This table holds surface energy, electron affinity, band gap and mean nearest-neighbour distance for 10 films that contain magnesium. The calculations used PBEsol as implemented in the unnamed plane-wave code.

| crystal | crystal structure | film | surface energy (J/m²) | electron affinity (eV) | band gap (eV) | mean nearest-neighbour distance (Å) |
|---|---|---|---|---|---|---|
| MgZn2Cd3O6(10-10) | P31m | 5.1 Å | 0.823 | 4.6 | 1.4 | 1.95 |
| Mg2InCuS4(100) | I-42m | 5.6 Å | 1.038 | 3.9 | 1.0 | 2.38 |
| MgCdSeS(11-20) | P3m1 | 6.3 Å | 0.454 | 3.7 | 2.4 | 2.45 |
| MgZnHgTe3(11-20) | P3m1 | 6.7 Å | 0.284 | 3.7 | 1.5 | 2.67 |
| MgZn2Cd2Te5(11-20) | R3m | 6.7 Å | 0.308 | 3.6 | 1.7 | 2.66 |
| Mg2Zn2CdS5(11-20) | R3m | 5.9 Å | 0.531 | 3.5 | 2.6 | 2.33 |
| Mg2SbN3(100) | Cmc2_1 | 15.4 Å | 1.326 | 3.5 | 1.5 | 2.00 |
| MgZn2Te3(100) | Imm2 | 8.7 Å | 0.323 | 3.3 | 2.1 | 2.62 |
| MgZn4SeS4(11-20) | R3m | 3.9 Å | 0.402 | 3.3 | 2.7 | 2.26 |
| MgSiO3(110) | Cmcm | 10.3 Å | 1.529 | 2.7 | 3.3 | 1.81 |

Crystals with a larger electron affinity mostly have a smaller band gap. MgCdSeS(11-20) and Mg2SbN3(100) break the trend. With 3.7 eV, the electron affinity of MgCdSeS(11-20) is larger than the 3.5 eV of Mg2SbN3(100). The band gap of MgCdSeS(11-20) is larger, though: 2.4 eV against 1.5 eV.